## Lattice parameter a and elastic constant C12 for crystals of space group P31m

Each row holds one of 9 crystals of space group P31m. The columns give the lattice parameter a and elastic constant C12, calculated with PET-MAD-S 1.6 in UPET 0.3.1.

| crystal | a (Å) | C12 (GPa) |
|---|---|---|
| Al5GaSb6 | 7.545 | 36.2 |
| Ga6SbAs5 | 7.013 | 39.3 |
| Al5GaAs6 | 6.940 | 45.9 |
| Si2GeSn | 7.055 | 46.5 |
| Ga5SbAs6 | 7.168 | 49.7 |
| Al5GaP6 | 6.693 | 54.1 |
| ScIn5N6 | 6.140 | 107.5 |
| AlGa3In2N6 | 5.702 | 118.2 |
| Al5GaN6 | 5.402 | 119.9 |

A larger lattice parameter a tends to go with a lower elastic constant C12. The rule does not hold for every pair. Against the trend, the elastic constant C12 of Ga5SbAs6 is higher than that of Ga6SbAs5, at 49.7 GPa against 39.3 GPa. This holds although the lattice parameter a of Ga5SbAs6 is larger, at 7.168 Å against 7.013 Å.

The largest value of the elastic constant C12 is 119.9 GPa, for Al5GaN6. The smallest is 36.2 GPa, for Al5GaSb6. Among the crystals, 3 contain nitrogen. Their mean elastic constant C12 is 115.2 GPa, against 45.3 GPa for the rest.